Table of effective hole mass, band gap and mean nearest-neighbour distance for crystals of space group R3

The table lists effective hole mass, band gap and mean nearest-neighbour distance for 13 crystals of space group R3, calculated with PBEsol in VASP 6.6.1. The mean atomic mass is not a calculated result. It follows from the chemical formula.

\begin{tabular}{lrrrr}
\hline
crystal & hole mass (mₑ) & band gap (eV) & mean nearest-neighbour distance (Å) & mean atomic mass (u) \\
\hline
AlB5N6 & 0.8 & 5.0 & 1.590 & 13.76 \\
Li7TaO6 & 1.1 & 4.4 & 1.919 & 23.25 \\
LaSc2GaO6 & 1.7 & 4.3 & 2.047 & 39.45 \\
Al2SiSnO6 & 1.7 & 2.0 & 1.880 & 29.68 \\
Li4TaNb2BiO12 & 2.5 & 2.0 & 1.952 & 39.77 \\
LiTa2AuO6 & 1.4 & 1.6 & 1.993 & 66.18 \\
GeSb2O6 & 2.7 & 1.3 & 1.980 & 45.79 \\
MgZn5Te6 & 0.2 & 1.3 & 2.641 & 93.07 \\
Sc2AlN3 & 0.4 & 1.3 & 2.007 & 26.49 \\
AlInSn2O6 & 2.2 & 1.1 & 2.008 & 47.52 \\
ZnCd5Se4S2 & 0.2 & 0.8 & 2.489 & 83.95 \\
BaFe2SnO6 & 1.8 & 0.4 & 2.016 & 46.37 \\
Ge7C5 & 0.3 & 0.4 & 1.850 & 47.37 \\
\hline
\end{tabular}

A larger band gap mostly goes with a lower mean atomic mass in this set. An exception is MgZn5Te6: its band gap is larger than that of BaFe2SnO6 (1.3 eV against 0.4 eV), but its mean atomic mass is higher (93.07 u against 46.37 u).